**Table of net spin moment per atom, density of states near the Fermi level and maximum atomic orbital moment for crystals of two elements**

The table lists the net spin moment per atom, density of states near the Fermi level and maximum atomic orbital moment of 15 crystals of two elements, calculated with r2SCAN+SOC in VASP 6.6.1. Before these calculations, all structures had been relaxed with r2SCAN. Mean atomic masses are taken from the formulas, while all other values are calculated.

```
crystal,net moment per atom (μB),DOS within 0.2 eV of the Fermi level (states/eV per atom),max. orbital moment of an atom (μB),mean atomic mass (u)
MnB2 (P6/mmm),0.976,0.4,0.005,26
TiN (WC type),0.363,0.5,0.009,31
MnAl2 (P4/mmm),0.612,0.4,0.005,36
NiO (CsCl type),0.998,1.0,0.112,37
Mn2C (I4/mcm),1.696,0.6,0.003,41
MnAl (CsCl type),1.598,0.5,0.013,41
MnCo (CsCl type),2.037,0.8,0.022,57
Fe3As (Cu3Au type),2.141,0.4,0.054,61
CoCu (CsCl type),0.879,0.9,0.104,61
MnGa2 (P4/mmm),0.706,0.4,0.002,65
Ni3Pt (Cu3Au type),0.692,1.3,0.101,93
Co3Pt (Cu3Au type),1.573,0.7,0.076,93
CoW (CsCl type),1.155,0.7,0.106,121
TiHg (P4/nmm),0.252,0.7,0.007,124
NiPt (P4/mmm),0.604,1.0,0.096,127
```

The net spin moment per atom ranges from 0.252 μB for TiHg to 2.141 μB for Fe3As. The mean atomic mass does not follow the net spin moment per atom in any clear way here.